# Maximum gap near the Fermi level and defect formation energy for a set of point defects in crystals that contain sulfur

I calculated maximum gap near the Fermi level and defect formation energy for 13 point defects in crystals that contain sulfur with PBE, using GPAW. The results are collected in the table below.

| crystal | crystal structure | defect | max. gap near the Fermi level (eV) | defect formation energy (eV) |
|---|---|---|---|---|
| Cd7Se2S5 | R3m | Se-on-S antisite (site 1 of 5), cell of 42 atoms | 0.6 | 0.059 |
| Mg4TeSeS2 | P3m1 | Te vacancy, cell of 31 atoms | 1.2 | 2.760 |
| Zn4CdSeS4 | Imm2 | Zn vacancy (site 2 of 4), cell of 29 atoms | 1.5 | 4.043 |
| Zn4TeSeS2 | R3m | Se vacancy, cell of 31 atoms | 0.5 | 3.368 |
| SnS2 | Fd-3m | Sn-on-S antisite, cell of 24 atoms | 0.3 | 2.389 |
| SnPbTeS | R3m | Sn vacancy, cell of 27 atoms | 0.5 | 1.326 |
| Zn6Te2Se3S | P3m1 | Te vacancy (site 2 of 2), cell of 35 atoms | 0.7 | 2.572 |
| ScAgS2 | R3m | S vacancy (4-fold site), cell of 27 atoms | 1.2 | 2.716 |
| MgZn3Se2S2 | P3m1 | Se interstitial, cell of 33 atoms | 1.5 | 1.948 |
| Zn3CdS4 | P-43m | Zn-on-Cd antisite, cell of 32 atoms | 1.7 | -0.393 |
| Zn3SeS2 | Cm | S-on-Se antisite, +1.2% biaxial strain in the (11-20) plane, cell of 24 atoms | 1.4 | -0.225 |
| Hf3TeS5 | – | Hf vacancy (6-fold site), sheet, cell of 26 atoms | 0.9 | 6.011 |
| Mg2SnPb3S6 | P3m1 | Mg vacancy (site 1 of 2), cell of 35 atoms | 0.5 | 2.663 |

I see no clear relation between the maximum gap near the Fermi level and the defect formation energy in this table. The largest maximum gap near the Fermi level in the table belongs to the Zn-on-Cd antisite in Zn3CdS4 (1.7 eV), the smallest to the Sn-on-S antisite in SnS2 (0.3 eV). For the 3 crystals that contain tin, the maximum gap near the Fermi level averages 0.4 eV. For all other crystals in the table it averages 1.1 eV. The pure elements serve as the source and sink of exchanged atoms, and the defects are neutral.